Calculations with PBEsol in VASP gave the band gap, electron affinity, surface energy and ionisation energy for 8 films that contain phosphorus, which are tabulated below.

| crystal | crystal structure | film | band gap (eV) | electron affinity (eV) | surface energy (J/m²) | ionisation energy (eV) |
|---|---|---|---|---|---|---|
| ZnGeP2(110) | I-42d | 7.7 Å | 0.6 | 4.7 | 0.9 | 5.291 |
| In6PN5(10-10) | P31m | 10.9 Å | 0.4 | 4.6 | 1.3 | 5.045 |
| Al2GaIn3As3P3(010) | Cm | 18.4 Å | 1.0 | 4.2 | 0.7 | 5.196 |
| In2AsP(11-20) | R3m | 8.4 Å | 1.1 | 4.0 | 0.6 | 5.074 |
| GaInSbP(11-20) | R3m | 8.4 Å | 0.8 | 4.0 | 0.3 | 4.829 |
| Ga3In2As4P(11-20) | R3m | 8.2 Å | 1.0 | 4.0 | 0.6 | 5.029 |
| AlIn2P3(100) | I-4m2 | 4.1 Å | 1.7 | 3.8 | 0.6 | 5.498 |
| Sr2InPO6(110) | Fm-3m | 5.4 Å | 2.0 | 2.7 | 0.9 | 4.700 |

The data showed a general tendency for the electron affinity to be smaller where the band gap was larger. One deviation concerned Al2GaIn3As3P3(010) and GaInSbP(11-20). Although Al2GaIn3As3P3(010) had the larger band gap, with 1.0 eV against 0.8 eV, its electron affinity (4.2 eV) was larger than that of GaInSbP(11-20) (4.0 eV). The extremes of the electron affinity were 4.7 eV for ZnGeP2(110) and 2.7 eV for Sr2InPO6(110).